This table contains calculated values of work function and density of states near the Fermi level for 10 films with (010) faces. The calculations used PBEsol and were carried out in SIESTA. The geometries are those obtained from an earlier relaxation with PBE.

```
crystal	crystal structure	film	work function (eV)	DOS within 0.2 eV of the Fermi level (states/eV per atom)
PdPtSiGe(010)	P2_1/m	7.2 Å	4.629	0.36
Al3Cu4AgPt2(010)	Cm	8.4 Å	4.498	0.38
Ta2NbCN2(010)	Amm2	13.8 Å	4.341	0.41
FeCo(010)	P2_1/m	16.0 Å	4.674	0.92
W3Mo2(010)	Fmmm	6.7 Å	4.578	0.98
ZrTiSi2(010)	Pmc2_1	5.2 Å	3.696	1.20
TiMo(010)	Cmmm	7.0 Å	4.267	1.30
Fe3CoNi2(010)	C2/m	3.6 Å	4.453	1.39
Hf2Nb3(010)	Fmmm	4.9 Å	4.022	1.46
NbV(010)	Cmmm	18.6 Å	4.127	1.49
```

In general, where the work function is larger, the density of states near the Fermi level is lower. The tendency does not hold for FeCo(010) compared with Al3Cu4AgPt2(010). Although the work function of FeCo(010) is larger (4.674 eV against 4.498 eV), its density of states near the Fermi level, 0.92 states/eV per atom, is higher than the 0.38 states/eV per atom of Al3Cu4AgPt2(010). The largest value of work function is found for FeCo(010), the smallest for ZrTiSi2(010). The two values are 4.674 eV and 3.696 eV.